### Minimum optical phonon frequency, volume per atom and maximum zone-centre phonon frequency without LO shift for crystals of space group R3m: calculated values

Here we have 10 crystals of space group R3m. Their minimum optical phonon frequency, volume per atom and maximum zone-centre phonon frequency without LO shift were computed with PBEsol, using VASP 6.6.1.

```
crystal      min. optical phonon at Γ (cm⁻¹)  volume per atom (Å³)  max. phonon at Γ, no LO shift (cm⁻¹)
ZnCd3Te3Se                              23.3                  31.1                                191.22
MgZnCd2S4                               33.7                  22.8                                373.17
Al2Ga2Sb3As                             38.4                  27.5                                350.32
Ga3In2P5                                42.9                  22.2                                372.67
InAgSO                                  58.7                  16.0                                326.99
LiCSN                                   98.0                  20.3                               2193.44
B5As2P3                                105.6                  12.4                                792.68
TaSiC2                                 137.3                  12.2                                718.94
Li2Mg2CO                               142.3                  11.3                                615.53
InBN2                                  159.4                  10.4                               1151.64
```

The largest volume per atom in the table belongs to ZnCd3Te3Se (31.1 Å³), the smallest to InBN2 (10.4 Å³). The volume per atom and the minimum optical phonon frequency tend to move in opposite directions: where the volume per atom is larger, the minimum optical phonon frequency is mostly lower. The tendency does not hold for Al2Ga2Sb3As and MgZnCd2S4. The volume per atom is 27.5 Å³ for Al2Ga2Sb3As and 22.8 Å³ for MgZnCd2S4, while the minimum optical phonon frequency is 38.4 cm⁻¹ and 33.7 cm⁻¹ respectively, so the minimum optical phonon frequency of Al2Ga2Sb3As is higher.

Keep in mind that some of these crystals exist only on paper, and calculations like these cannot show whether all of them can be made.